**Crystals with the cubic perovskite structure that contain oxygen and their density, band gap and lattice parameter a**

The density, band gap and lattice parameter a given below for 7 crystals with the cubic perovskite structure that contain oxygen were obtained from TPSS calculations performed with VASP. The mean atomic mass requires no calculation, being determined by the composition of each crystal.

| crystal | density (g/cm³) | band gap (eV) | a (Å) | mean atomic mass (u) |
|---|---|---|---|---|
| SrHfO3 | 7.4 | 3.84 | 4.126 | 62.8 |
| SrNbO3 | 5.6 | 0.00 | 4.085 | 45.7 |
| NbPbO3 | 8.6 | 0.00 | 4.068 | 69.6 |
| BaTiO3 | 6.0 | 1.79 | 4.016 | 46.6 |
| SrTiO3 | 5.0 | 1.89 | 3.929 | 36.7 |
| TiSnO3 | 5.9 | 1.06 | 3.926 | 42.9 |
| LaAlO3 | 6.5 | 3.47 | 3.791 | 42.8 |

- The mean atomic mass and the lattice parameter a are positively correlated in this set, in that a higher mean atomic mass usually goes together with a larger lattice parameter a.
- The trend does not hold for NbPbO3 and SrHfO3. The mean atomic mass is higher for NbPbO3 (69.6 u) than for SrHfO3 (62.8 u), but the lattice parameter a of NbPbO3, 4.068 Å, is smaller than the 4.126 Å of SrHfO3.
- The values of lattice parameter a span the interval between 3.791 Å, for LaAlO3, and 4.126 Å, for SrHfO3.